Crystals that contain indium: minimum direct gaps

This file holds minimum direct gaps for 11 crystals that contain indium. The values come from AM05 calculations run in Elk 10.4.9. The crystal structures were relaxed with PBE before these calculations. Unlike the other values, the mean atomic mass does not come from the calculations. It is fixed by the formula.

```
crystal    structure  minimum direct gap (eV)  mean atomic mass (u)
Sc2AlInN4       Pmmm                    0.809                    36
ScAlInN3        P3m1                    2.160                    38
Sc5In2N7        C2/m                    0.908                    39
InAlN2          P3m1                    0.917                    42
InAlN2           R3m                    0.792                    42
YScInN3         P3m1                    1.995                    48
In2O3          P-3m1                    0.530                    56
InP         wurtzite                    0.488                    73
In2Se3          Imm2                    0.277                    93
InAlSb2          R3m                    0.158                    96
InAlSb2         P3m1                    0.158                    96
```

Of the crystals listed, 4 contain scandium. On average their minimum direct gap is 1.468 eV. The other crystals average 0.474 eV. Sorting by minimum direct gap roughly reverses the order by mean atomic mass. Crystals with a larger minimum direct gap mostly have a lower mean atomic mass. One exception is YScInN3. It has a larger minimum direct gap than Sc2AlInN4 (1.995 eV against 0.809 eV), but its mean atomic mass is higher (48 u against 36 u).